Table of band gaps for crystals with the fluorite structure

I ran r2SCAN+rVV10 calculations in the unnamed plane-wave code for 8 crystals with the fluorite structure, and the table gives their band gaps. The mean atomic mass is fixed by the formula of each crystal, so it is not an output of the calculations.

```
crystal  band gap (eV)  mean atomic mass (u)
CaF2              7.97                    26
NiSi2             0.00                    38
SrF2              7.53                    42
CdF2              3.77                    50
LuH2              0.00                    59
HfO2              4.28                    70
HgF2              1.44                    80
PbF2              4.88                    82
```

Crystals that contain fluorine (5 of them) average 5.12 eV in band gap, while the others average 1.43 eV. The band gap does not follow the mean atomic mass in any clear way here.